**Computed surface energy and maximum atomic spin moment of selected films that contain molybdenum**

For 13 films that contain molybdenum, the surface energy and maximum atomic spin moment given here were calculated with PBE, using GPAW.

| crystal | crystal structure | film | surface energy (J/m²) | max. spin moment of an atom (μB) |
|---|---|---|---|---|
| MoO2(100) | P4_2/mnm | 9.3 Å | 1.2 | 1.8 |
| TiFe2Mo(110) | P4/mmm | 6.3 Å | 2.4 | 1.2 |
| Ta2CoMo(110) | Heusler | 6.7 Å | 2.5 | 1.1 |
| FeMoAs2(100) | Pmn2_1 | 5.0 Å | 1.1 | 1.3 |
| FeMoGe2(001) | P2_1 | 9.8 Å | 1.8 | 2.2 |
| MoGeO4(010) | Cmmm | 13.4 Å | 0.7 | 1.2 |
| CoMoSi(110) | half-Heusler | 3.9 Å | 2.1 | 0.1 |
| NiMoSi(110) | half-Heusler | 4.0 Å | 1.7 | 0.0 |
| Co2MoB4(100) | Immm | 4.5 Å | 3.1 | 0.7 |
| Fe2MoB4(001) | Immm | 6.3 Å | 2.4 | 1.7 |
| GaMo4S8(001) | F-43m | 9.8 Å | 0.4 | 0.2 |
| CrMoO4(100) | Cmmm | 6.5 Å | 0.8 | 2.3 |
| FeNiPtMo(110) | P4mm | 5.7 Å | 2.4 | 3.0 |

For the crystals listed, the surface energy and the maximum atomic spin moment appear to be unrelated in any clear way. Averaged over the 5 crystals that contain iron, the maximum atomic spin moment is 1.9 μB, compared with 0.9 μB for the rest.